Results for crystals of space group P-43m that contain phosphorus: density, elastic constant C44 and Young's modulus

For 6 crystals of space group P-43m that contain phosphorus I computed the density, elastic constant C44 and Young's modulus with MACE-MPA-0+D3(BJ) in MACE 0.3.16. The table gives the results.

| crystal | density (g/cm³) | C44 (GPa) | Young's modulus (GPa) |
|---|---|---|---|
| Al4AsP3 | 2.76 | 60.36 | 111 |
| In4PN3 | 6.28 | 51.88 | 98 |
| In4As3P | 5.31 | 33.21 | 60 |
| In4Sb3P | 5.50 | 25.93 | 47 |
| NaCaIn3P4 | 3.75 | 15.62 | 43 |
| NaSrIn3P4 | 3.90 | 9.53 | 30 |

I find no clear link between the elastic constant C44 and the density in this set. The density ranges from 2.76 g/cm³ for Al4AsP3 to 6.28 g/cm³ for In4PN3.